Using MACE 0.3.16 at the MACE-MPA-0 level, we obtain the Debye temperature, longitudinal speed of sound and bulk modulus for 11 crystals that contain silver. The table below summarizes them.

\begin{tabular}{lrrr}
\hline
crystal & elastic Debye temperature (K) & longitudinal speed of sound (km/s) & bulk modulus (GPa) \\
\hline
InAgSn2 (P-6m2) & 118 & 2.731 & 42.3 \\
AgSn3 (P-6m2) & 79 & 2.683 & 50.2 \\
BaCuAgO2 (C2/c) & 202 & 3.409 & 51.1 \\
AgSe3 (Im-3m) & 242 & 3.843 & 60.7 \\
LiAgB2Se4 (I-4) & 263 & 4.329 & 64.3 \\
CoAgAu2Sn4 (P2/m) & 186 & 3.283 & 74.2 \\
Cu3Ag3Sn2 (P-6m2) & 204 & 3.430 & 77.6 \\
NiAg9 (P-6m2) & 224 & 3.554 & 84.9 \\
AlCu2Ag2 (R3m) & 267 & 4.133 & 96.0 \\
Al3CoAg (P3m1) & 461 & 6.241 & 121.9 \\
CoNi3Ag4 (R3m) & 300 & 4.401 & 123.2 \\
\hline
\end{tabular}

On the whole, the bulk modulus grows with the Debye temperature, although the trend admits exceptions. One exception concerns AgSe3 and CoAgAu2Sn4: AgSe3 has the higher Debye temperature, 242 K compared with 186 K, but its bulk modulus, 60.7 GPa, is lower than the 74.2 GPa of CoAgAu2Sn4.

CoNi3Ag4 shows the highest bulk modulus in the table (123.2 GPa), while InAgSn2 shows the lowest (42.3 GPa). The mean bulk modulus is 106.4 GPa among the 3 crystals that contain cobalt and 65.9 GPa among the others.